**Table of surface energy and mean nearest-neighbour distance for films that contain barium**

The table lists the surface energy and mean nearest-neighbour distance of 11 films that contain barium, calculated with MACE-MPA-0 in MACE.

| crystal | crystal structure | film | surface energy (J/m²) | mean nearest-neighbour distance (Å) |
|---|---|---|---|---|
| BaO(110) | rock salt | 9.8 Å | 0.764 | 2.6280 |
| BaPb3(0001) | R-3m | 14.2 Å | 0.307 | 3.4109 |
| Ba2Cu3O5(100) | Cmmm | 4.0 Å | 0.629 | 2.0473 |
| BaB6(110) | Pm-3m | 15.0 Å | 1.882 | 1.9187 |
| BaNaP(10-10) | P-62m | 13.6 Å | 0.565 | 3.0355 |
| BaSrBi(100) | Imm2 | 10.3 Å | 0.276 | 3.5121 |
| Ba2N(11-20) | R-3m | 3.9 Å | 0.095 | 2.5431 |
| BaSrHf2O6(100) | I-42m | 8.8 Å | 1.196 | 2.1453 |
| Ba2BiSb2(001) | Immm | 15.0 Å | 0.523 | 3.3769 |
| BaMnO3(11-20) | P6_3/mmc | 5.8 Å | 0.847 | 2.0722 |
| BaCu(10-10) | P6_3/mmc | 7.7 Å | 0.461 | 2.8547 |

Where the mean nearest-neighbour distance is larger, the surface energy is mostly lower. Ba2BiSb2(001) departs from this pattern relative to Ba2N(11-20). Its mean nearest-neighbour distance is larger, 3.3769 Å against 2.5431 Å, while its surface energy is higher, 0.523 J/m² against 0.095 J/m². Of all entries, BaSrBi(100) has the largest mean nearest-neighbour distance (3.5121 Å) and BaB6(110) the smallest (1.9187 Å).